The table lists the longitudinal speed of sound, Poisson's ratio, volume per atom and shear modulus of 6 crystals that contain silicon. All values were calculated with PBE in CP2K.

| crystal | structure | longitudinal speed of sound (km/s) | Poisson's ratio | volume per atom (Å³) | shear modulus (GPa) |
|---|---|---|---|---|---|
| ZnSiO3 | Pnma | 8.79 | 0.26 | 8.6 | 137.2 |
| Si2N2O | Cmc2_1 | 9.31 | 0.18 | 12.1 | 92.3 |
| Si4GeC | P3m1 | 7.81 | 0.22 | 17.5 | 68.1 |
| SiGe7Sn2 | R3m | 4.55 | 0.22 | 26.1 | 36.2 |
| Si2GeO6 | C2 | 5.28 | 0.15 | 13.3 | 36.0 |
| BaSi2 | P4_332 | 4.87 | 0.24 | 25.7 | 33.8 |

There is a negative tendency. Where the volume per atom is larger, the longitudinal speed of sound is mostly lower. An exception: Si2N2O has a larger volume per atom than ZnSiO3 (12.1 Å³ against 8.6 Å³). Its longitudinal speed of sound is higher all the same (9.31 km/s against 8.79 km/s). SiGe7Sn2 has the largest volume per atom in the table, 26.1 Å³. ZnSiO3 has the smallest volume per atom, 8.6 Å³.

Expect PBE volumes to be slightly large and densities slightly low compared with measurement.